**Density and lattice parameter a of crystals with the rutile structure**

The values in this table are calculated density and lattice parameter a for 16 crystals with the rutile structure, obtained with PET-OMat-S+D3(BJ) as implemented in UPET 0.3.1. Mean atomic masses come from the formulas, not from the calculations.

| crystal | density (g/cm³) | a (Å) | mean atomic mass (u) |
|---|---|---|---|
| Li2S | 1.50 | 5.1487 | 15.3 |
| SiO2 | 4.21 | 4.2048 | 20.0 |
| MgF2 | 3.10 | 4.6533 | 20.8 |
| CS2 | 1.58 | 5.2407 | 25.4 |
| Na2S | 1.62 | 6.0546 | 26.0 |
| TiO2 | 4.21 | 4.6168 | 26.6 |
| SiS2 | 3.01 | 5.5148 | 30.7 |
| SnO2 | 6.72 | 4.8034 | 50.2 |
| Se2C | 3.14 | 5.5371 | 56.7 |
| SiSe2 | 4.91 | 5.9181 | 62.0 |
| HfO2 | 9.30 | 4.8374 | 70.2 |
| HgF2 | 7.65 | 5.0467 | 79.5 |
| Te2C | 4.30 | 5.9217 | 89.1 |
| SnSe2 | 5.53 | 6.4141 | 92.2 |
| Cs2S | 3.07 | 7.6452 | 99.3 |
| SeI2 | 4.50 | 7.9920 | 110.9 |

SeI2 has the largest lattice parameter a, 7.9920 Å, while SiO2 has the smallest, 4.2048 Å. Crystals with a larger lattice parameter a mostly have a higher mean atomic mass as well. Na2S and HgF2 go against this tendency. The lattice parameter a of Na2S is larger (6.0546 Å against 5.0467 Å), yet its mean atomic mass is lower: 26.0 u against 79.5 u. The series SiO2 4.2048 Å, SiS2 5.5148 Å, SiSe2 5.9181 Å shows the lattice parameter a rising at every step down the group. Of the crystals, 4 contain oxygen. Their mean lattice parameter a is 4.6156 Å, compared with 5.9239 Å for the remainder.